Comparison of maximum atomic spin moment and density of states near the Fermi level across point defects in crystals that contain silicon

For 10 point defects in crystals that contain silicon, the maximum atomic spin moment and density of states near the Fermi level were calculated with PBEsol in the unnamed code. The results follow.

```
crystal     crystal structure                               defect  max. spin moment of an atom (μB)  DOS within 0.4 eV of the Fermi level (states/eV per atom)
HfCoNiSi2               I-4m2           As-doped, cell of 25 atoms                             0.442                                                      0.620
LaCoSi                 P4/nmm  Si-on-Co antisite, cell of 24 atoms                             0.447                                                      0.730
CoSi                CsCl type                             3.12% Zn                             0.500                                                      0.701
W3MoSi8                  P2/m           Mn-doped, cell of 24 atoms                             0.698                                                      0.176
Fe2SiGe                 P-6m2           Ga-doped, cell of 36 atoms                             1.296                                                      0.764
LaMnSi2                  Cmcm    Mn interstitial, cell of 33 atoms                             1.709                                                      0.599
Fe2Si                  I4/mmm           Sb-doped, cell of 27 atoms                             1.811                                                      0.872
Sr2Ni2SiGe               Pmm2                             12.5% Fe                             1.832                                                      0.802
Co3Si                P6_3/mmc           Mn-doped, cell of 24 atoms                             2.022                                                      1.270
FeCo2Si               Heusler           Ir-doped, cell of 32 atoms                             2.728                                                      1.060
```

At the two ends of the range in density of states near the Fermi level stand Mn-doped Co3Si, with 1.270 states/eV per atom, and Mn-doped W3MoSi8, with 0.176 states/eV per atom. Where the density of states near the Fermi level is higher, the maximum atomic spin moment is mostly larger too. Compare the Si-on-Co antisite in LaCoSi and the Mn interstitial in LaMnSi2. The density of states near the Fermi level is higher for the Si-on-Co antisite in LaCoSi (0.730 states/eV per atom) than for the Mn interstitial in LaMnSi2 (0.599 states/eV per atom), while the maximum atomic spin moment is smaller for the Si-on-Co antisite in LaCoSi (0.447 μB) than for the Mn interstitial in LaMnSi2 (1.709 μB).